## Crystals that contain strontium: elastic constant C33, maximum zone-centre phonon frequency without LO shift and elastic constant C13

For 12 crystals that contain strontium, the table gives the elastic constant C33, maximum zone-centre phonon frequency without LO shift and elastic constant C13 as calculated with MACE-MPA-0. The calculations were run in MACE 0.3.16.

| crystal | C33 (GPa) | max. phonon at Γ, no LO shift (cm⁻¹) | C13 (GPa) |
|---|---|---|---|
| Sr3GeSe (P3m1) | 22.90 | 180 | 6 |
| Sr3SiSe (P3m1) | 24.97 | 239 | 6 |
| SrSi2Sn2 (P-3m1) | 56.43 | 234 | 29 |
| SrCu3AuSb2 (R3m) | 82.50 | 167 | 46 |
| SrPd4O8 (R-3m) | 86.59 | 494 | 59 |
| SrZrAg2Sn2 (R3m) | 99.03 | 160 | 48 |
| SrMgSO (R3m) | 138.19 | 352 | 43 |
| SrO2 (I4/mmm) | 142.26 | 876 | 49 |
| SrCrO4 (I4_1/amd) | 151.28 | 891 | 37 |
| Sr3Al2O6 (I4/mmm) | 218.43 | 706 | 59 |
| Sr3Zr2RuO9 (P4/mmm) | 306.57 | 758 | 84 |
| Sr2ZrNbO6 (P4/m) | 321.36 | 621 | 97 |

The lowest maximum zone-centre phonon frequency without LO shift belongs to SrZrAg2Sn2, at 160 cm⁻¹. The highest belongs to SrCrO4, at 891 cm⁻¹. Crystals with a higher elastic constant C33 mostly have a higher maximum zone-centre phonon frequency without LO shift as well. This does not hold for SrZrAg2Sn2 and Sr3SiSe. Although SrZrAg2Sn2 has a higher elastic constant C33, 99.03 GPa against 24.97 GPa, its maximum zone-centre phonon frequency without LO shift of 160 cm⁻¹ is lower than the 239 cm⁻¹ of Sr3SiSe. The same happens with Sr2ZrNbO6 and SrO2. Although Sr2ZrNbO6 has a higher elastic constant C33 than SrO2 (321.36 GPa versus 142.26 GPa), it has a maximum zone-centre phonon frequency without LO shift of 621 cm⁻¹, which is lower than the 876 cm⁻¹ found for SrO2. Taking the 7 crystals that contain oxygen on their own, their maximum zone-centre phonon frequency without LO shift averages 671 cm⁻¹, against 196 cm⁻¹ for the rest.